### Calculated Poisson's ratio, shear modulus and longitudinal speed of sound of crystals of space group P-4m2 that contain antimony

The table lists the Poisson's ratio, shear modulus and longitudinal speed of sound of 8 crystals of space group P-4m2 that contain antimony, calculated with PBEsol in VASP 6.6.1.

<table>
<tr><th>crystal</th><th>Poisson's ratio</th><th>shear modulus (GPa)</th><th>longitudinal speed of sound (km/s)</th></tr>
<tr><td>In4Sb3N</td><td>0.3650</td><td>15.89</td><td>3.509</td></tr>
<tr><td>In3AuSb2Te2</td><td>0.3340</td><td>17.18</td><td>3.279</td></tr>
<tr><td>In4Sb3As</td><td>0.2955</td><td>21.55</td><td>3.621</td></tr>
<tr><td>Mg2AgAuSb2</td><td>0.3524</td><td>23.85</td><td>3.774</td></tr>
<tr><td>Al3GaSb4</td><td>0.2675</td><td>29.42</td><td>4.519</td></tr>
<tr><td>Al4Sb3As</td><td>0.2739</td><td>30.64</td><td>4.889</td></tr>
<tr><td>Al2SbAs</td><td>0.2717</td><td>33.23</td><td>5.148</td></tr>
<tr><td>Ga2SbP</td><td>0.2492</td><td>38.86</td><td>4.806</td></tr>
</table>

Where the longitudinal speed of sound is higher, the shear modulus is usually higher too. Against this tendency, In4Sb3N combines a higher longitudinal speed of sound than In3AuSb2Te2 (3.509 km/s against 3.279 km/s) with a shear modulus that is lower (15.89 GPa against 17.18 GPa). Averaged over the 3 crystals that contain indium, the shear modulus is 18.21 GPa, compared with 31.20 GPa for the rest.